The table lists the work function and density of states near the Fermi level of 9 films with (11-20) faces that contain carbon, calculated with PBE in GPAW 26.7.0. The crystal structures were relaxed beforehand with PBEsol, a different method from the one used for these values.

```
crystal           crystal structure                   film  work function (eV)  DOS within 0.2 eV of the Fermi level (states/eV per atom)
Si3C(11-20)                     R3m                  8.5 Å               4.673                                                        0.3
Si2GeC(11-20)                   R3m                  7.0 Å               4.641                                                        0.2
NbGaC2(11-20)                 P-3m1                  8.8 Å               4.280                                                        0.2
TaNbC2(11-20)                 P-6m2                  7.4 Å               4.048                                                        0.5
Al2CS(11-20)                    R3m                 10.2 Å               4.018                                                        0.2
TaWC(11-20)                    P3m1                  9.2 Å               3.971                                                        0.7
Ta2Nb3WC3(11-20)                  –  9 Å, W at the surface               3.744                                                        0.7
HfWC(11-20)                    P3m1                  7.7 Å               3.493                                                        0.7
ZrWC2(11-20)                  P-6m2                  9.1 Å               3.389                                                        0.6
```

- On the whole, the density of states near the Fermi level is lower where the work function is larger.
- Against this tendency, Si3C(11-20) has a larger work function than NbGaC2(11-20) (4.673 eV against 4.280 eV) and still a higher density of states near the Fermi level (0.3 states/eV per atom against 0.2 states/eV per atom).
- Al2CS(11-20) and TaWC(11-20) have nearly the same work function (4.018 eV and 3.971 eV), but clearly different values of density of states near the Fermi level: 0.2 states/eV per atom and 0.7 states/eV per atom.
- Si3C(11-20) has the largest work function in the table, 4.673 eV, and ZrWC2(11-20) the smallest, 3.389 eV.
- A mean work function of 3.649 eV is found for the 4 crystals that contain tungsten, and one of 4.332 eV for the others.